# Density and lattice parameter a of crystals of the CdI2 type that contain germanium

Using r2SCAN+D3(BJ) in VASP 6.6.1, density and lattice parameter a were calculated for 7 crystals of the CdI2 type that contain germanium, and the table gives the results. The mean atomic mass needs no calculation of the crystal, since the formula fixes it.

```
crystal  density (g/cm³)  mean atomic mass (u)  a (Å)
BaGe2                5.7                  94.2   4.22
SrGe2                5.2                  77.6   4.11
NaGe2                4.1                  56.1   4.00
CaGe2                4.5                  61.8   4.00
GeSe2                5.6                  76.9   3.59
GeS2                 3.9                  45.6   3.40
GeO2                 5.3                  34.9   2.87
```

On the whole, the crystals with a larger lattice parameter a are also those with a higher mean atomic mass, with some exceptions. NaGe2 runs against this: its lattice parameter a is larger than that of GeSe2 (4.00 Å against 3.59 Å), yet its mean atomic mass, 56.1 u, is lower than the 76.9 u of GeSe2.

Replacing one element by the next heavier member of its group, as in CaGe2 4.00 Å, SrGe2 4.11 Å, BaGe2 4.22 Å, raises the lattice parameter a at every step. The lattice parameter a is largest for BaGe2 (4.22 Å) and smallest for GeO2 (2.87 Å).